### Formation energy and volume per atom of crystals that contain vanadium

For 14 crystals that contain vanadium, the formation energy and volume per atom given here were computed with SevenNet-l3i5, using SevenNet.

| crystal | formation energy (eV/atom) | volume per atom (Å³) |
|---|---|---|
| K4NbVAg2S8 (F222) | −1.00 | 28.155 |
| NbVAs2Cl2 (P2/m) | −0.64 | 19.808 |
| V4SeS7 (R3m) | −0.77 | 18.575 |
| TaV2W3 (Cmmm) | −0.11 | 15.672 |
| V8CoNi3 (Pm-3m) | 0.41 | 14.061 |
| VCoSi (half-Heusler) | −0.43 | 13.473 |
| VSi2 (I4/mmm) | −0.44 | 12.803 |
| Ta5V2SiC6 (R3m) | −0.58 | 11.386 |
| V3N5 (Cmcm) | −0.59 | 10.690 |
| HfVN2 (Ama2) | −1.30 | 10.437 |
| Ta4V2C3N3 (P-62m) | −0.65 | 10.426 |
| VMn3N (Pm-3m) | −0.24 | 10.169 |
| TiTaV2C4 (P2/c) | −0.63 | 9.887 |
| VMoN2 (P4/mmm) | −0.53 | 9.510 |

Within this table there is no discernible connection between the formation energy and the volume per atom. No crystal here exceeds V8CoNi3 in formation energy, and none falls below HfVN2, whose value of −1.30 eV/atom compares with 0.41 eV/atom for V8CoNi3.